We calculated the elastic constant C12 and Poisson's ratio for 11 crystals of space group R-3 with PBE in VASP 6.6.1. The results are given in the table.

| crystal | C12 (GPa) | Poisson's ratio |
|---|---|---|
| ZnPbCl6 | 7 | 0.2465 |
| ZnSnCl6 | 10 | 0.2543 |
| ZnGeCl6 | 13 | 0.2789 |
| ZnSiCl6 | 16 | 0.2875 |
| Si | 39 | 0.1909 |
| NaNbO3 | 92 | 0.2882 |
| TaPb2BiO6 | 94 | 0.3214 |
| CdSnO3 | 120 | 0.3548 |
| MgZrO3 | 128 | 0.2902 |
| SiSn3O8 | 158 | 0.2831 |
| HfNiO3 | 159 | 0.3191 |

In this set, the Poisson's ratio ranged from 0.1909 for Si to 0.3548 for CdSnO3. The table showed a tendency for the elastic constant C12 to be higher in crystals whose Poisson's ratio was higher. Comparing TaPb2BiO6 with SiSn3O8 gave a counterexample. The Poisson's ratio of TaPb2BiO6, 0.3214, was higher than that of SiSn3O8, 0.2831, whereas its elastic constant C12, 94 GPa, was lower than the 158 GPa found for SiSn3O8. Taking only the 6 crystals that contain oxygen, we obtained a mean Poisson's ratio of 0.3095, compared with 0.2516 for all others.